Crystals that contain zinc: minimum direct gap and effective hole mass

We take 8 crystals that contain zinc and compare their minimum direct gap and effective hole mass, calculated with optB88-vdW using SIESTA 5.4.2. Before these calculations, the structures had been relaxed with PBEsol. The formula alone gives the mean atomic mass. It does not depend on the calculations.

\begin{tabular}{lrrr}
\hline
crystal & minimum direct gap (eV) & mean atomic mass (u) & hole mass (mₑ) \\
\hline
HfZnO3 (R3c) & 3.819 & 58.37 & 2.44 \\
Mg5Zn2O7 (R-3m) & 3.427 & 26.02 & 1.14 \\
MgZn2O3 (Cc) & 1.803 & 33.84 & 0.77 \\
La2ZnSiO6 (P4/mmm) & 1.711 & 46.73 & 0.70 \\
ZnSiN2 (R3m) & 0.911 & 30.37 & 0.64 \\
MgZn3Se2S2 (P3m1) & 1.789 & 55.31 & 0.44 \\
Zn3HgSeS3 (P3m1) & 0.998 & 71.49 & 0.37 \\
Zn3Cd3SeS5 (Cm) & 1.468 & 64.39 & 0.36 \\
\hline
\end{tabular}

The largest minimum direct gap belongs to HfZnO3, at 3.819 eV, and the smallest minimum direct gap to ZnSiN2, at 0.911 eV. Crystals with a larger effective hole mass tend to have a larger minimum direct gap as well, though not in every case. Compare ZnSiN2 and Zn3Cd3SeS5. The effective hole mass of ZnSiN2 is larger (0.64 mₑ against 0.36 mₑ), but its minimum direct gap is smaller (0.911 eV against 1.468 eV). Averaged over the 4 crystals that contain oxygen, the minimum direct gap is 2.690 eV, against 1.292 eV for the rest.